# Calculated Young's modulus, volume per atom and bulk modulus of crystals of two elements

Using SevenNet 0.13.0 with SevenNet-0, we computed the Young's modulus, volume per atom and bulk modulus of 8 crystals of two elements, and the table reports the results.

| crystal | structure | Young's modulus (GPa) | volume per atom (Å³) | bulk modulus (GPa) |
|---|---|---|---|---|
| FeCo3 | Cu3Au type | 131.15 | 11.198 | 200 |
| Fe3Ni2 | C2/m | 133.44 | 11.348 | 134 |
| Co5Pd3 | Amm2 | 118.94 | 12.872 | 162 |
| AlIr | CsCl type | 86.41 | 13.751 | 237 |
| FePt | P4/mmm | 157.10 | 14.052 | 182 |
| MnW3 | Fm-3m | 111.96 | 15.377 | 280 |
| Pd3Sb4 | C2/m | 32.92 | 22.036 | 84 |
| AlSb | wurtzite | 47.10 | 30.252 | 50 |

A larger volume per atom is mostly accompanied by a lower Young's modulus in this set, though not in every case. Compared with FeCo3, FePt has a larger volume per atom (14.052 Å³ versus 11.198 Å³) but a Young's modulus that is higher (157.10 GPa versus 131.15 GPa), contrary to the general tendency. Averaged over the 3 crystals that contain iron, the Young's modulus is 140.56 GPa. For the remaining crystals, the average is 79.47 GPa.